Below are the outward shift of the neighbours and maximum shift of a host atom of 14 point defects in crystals that contain iodine. The values come from PBE calculations done in GPAW, not from measurement.

```
crystal     crystal structure                                                                          defect  mean outward shift of neighbours (Å)  max. shift of a host atom (Å)
Cs3SbAsI9                P3m1                                      Cs vacancy (site 2 of 3), cell of 27 atoms                                  0.02                           0.14
Ca3PI3                  Pm-3m                                                     I vacancy, cell of 27 atoms                                 -0.12                           0.12
TlI                 rock salt                                                    Tl vacancy, cell of 31 atoms                                  0.05                           0.08
Li4PbSe2I2             P4/mmm                                Pb-on-I antisite (4-fold site), cell of 36 atoms                                 -0.08                           0.15
CsI                 CsCl type                                                    Cs vacancy, cell of 31 atoms                                  0.13                           0.25
SrI2                 fluorite                                                    Sr vacancy, cell of 23 atoms                                  0.12                           0.12
K4I3Cl                  Pm-3m                                                    Cl vacancy, cell of 31 atoms                                  0.28                           0.28
Y2C2IBr                     –                                       Br-on-I antisite, sheet, cell of 24 atoms                                 -0.01                           0.01
BaI2                    P-62m                                      Ba vacancy (site 2 of 2), cell of 26 atoms                                  0.17                           0.55
LiGaAsI                   R3m                                                    As vacancy, cell of 27 atoms                                  0.02                           0.69
Na3LiI4                 P-43m                                                    Li vacancy, cell of 31 atoms                                  0.06                           0.06
CsRbI2                   R-3m                                                    Rb vacancy, cell of 27 atoms                                  0.26                           0.28
Sr2TlAsI2               P-6m2  As-on-Tl antisite, +0.75% biaxial strain in the (0001) plane, cell of 24 atoms                                  0.13                           0.13
Cd2PI                    P3m1                                                     P vacancy, cell of 35 atoms                                 -0.40                           2.76
```

The maximum shift of a host atom does not follow the outward shift of the neighbours in any clear way in this set. The largest maximum shift of a host atom belongs to the P vacancy in Cd2PI, at 2.76 Å. The smallest belongs to the Br-on-I antisite in Y2C2IBr, at 0.01 Å.